A table of density and volume per atom for crystals of two elements

For 12 crystals of two elements, the density and volume per atom were computed with rigid-ion Morse in LAMMPS 22 Jul 2025, and the results appear in the table. Unlike the other columns, the mean atomic mass required no calculation beyond the formula.

| crystal | density (g/cm³) | volume per atom (Å³) | mean atomic mass (u) |
|---|---|---|---|
| Gd2O3 (Ia-3) | 7.639 | 15.8 | 72.50 |
| Gd2O3 (P6/mmm) | 6.113 | 19.7 | 72.50 |
| SnO2 (I4/mmm) | 2.767 | 30.1 | 50.24 |
| SnO2 (Fddd) | 3.455 | 24.1 | 50.24 |
| NiO (Cmcm) | 6.732 | 9.2 | 37.35 |
| GeO2 (Fddd) | 3.387 | 17.1 | 34.88 |
| TiO2 (P6_422) | 2.303 | 19.2 | 26.62 |
| TiO2 (P3_221) | 2.304 | 19.2 | 26.62 |
| MgO (P4_2/mnm) | 2.653 | 12.6 | 20.15 |
| SiO2 (fluorite) | 4.063 | 8.2 | 20.03 |
| SiO2 (C222_1) | 2.191 | 15.2 | 20.03 |
| Li2O (antifluorite) | 2.008 | 8.2 | 9.96 |

The volume per atom and the mean atomic mass tended to go up together in this table. One exception was TiO2 (P6_422) compared with Gd2O3 (Ia-3). Its volume per atom was larger, at 19.2 Å³ versus 15.8 Å³, but its mean atomic mass, at 26.62 u, was lower than the 72.50 u of Gd2O3 (Ia-3). A similar departure appeared when TiO2 (P3_221) was set beside NiO. Although the volume per atom of TiO2 (P3_221) was larger, at 19.2 Å³ to 9.2 Å³, its mean atomic mass was lower, at 26.62 u against 37.35 u.